I calculated the work function and density of states near the Fermi level of 7 films with (100) faces with r2SCAN in GPAW 26.7.0, and the table below lists the results. The crystal structures had been relaxed with PBEsol before these calculations.

| crystal | crystal structure | film | work function (eV) | DOS within 0.2 eV of the Fermi level (states/eV per atom) |
|---|---|---|---|---|
| Ba4Sr(100) | I4/m | 5.4 Å | 2.3 | 1.748 |
| TaW(100) | – | 10 Å, Ta at the surface | 4.0 | 1.142 |
| Ta4W(100) | – | 7 Å, Ta at the surface | 4.0 | 0.870 |
| TiSi(100) | Cmmm | 5.4 Å | 3.9 | 0.747 |
| TiGa3(100) | – | 8 Å, Ga at the surface | 4.5 | 0.645 |
| MoAs2(100) | C2/m | 11.9 Å | 4.6 | 0.536 |
| Ti2WSi3Ge3(100) | – | 8 Å, Ge at the surface | 4.8 | 0.493 |

Where the density of states near the Fermi level is higher, the work function is usually smaller. The rule is not strict. One exception is TaW(100): its density of states near the Fermi level is higher than that of TiSi(100) (1.142 states/eV per atom against 0.747 states/eV per atom), yet its work function is larger (4.0 eV against 3.9 eV).

I split the table: the 3 crystals that contain titanium average 0.628 states/eV per atom in density of states near the Fermi level, the remaining ones 1.074 states/eV per atom. The density of states near the Fermi level of Ba4Sr(100), 1.748 states/eV per atom, is the highest density of states near the Fermi level here, while that of Ti2WSi3Ge3(100), 0.493 states/eV per atom, is the lowest density of states near the Fermi level.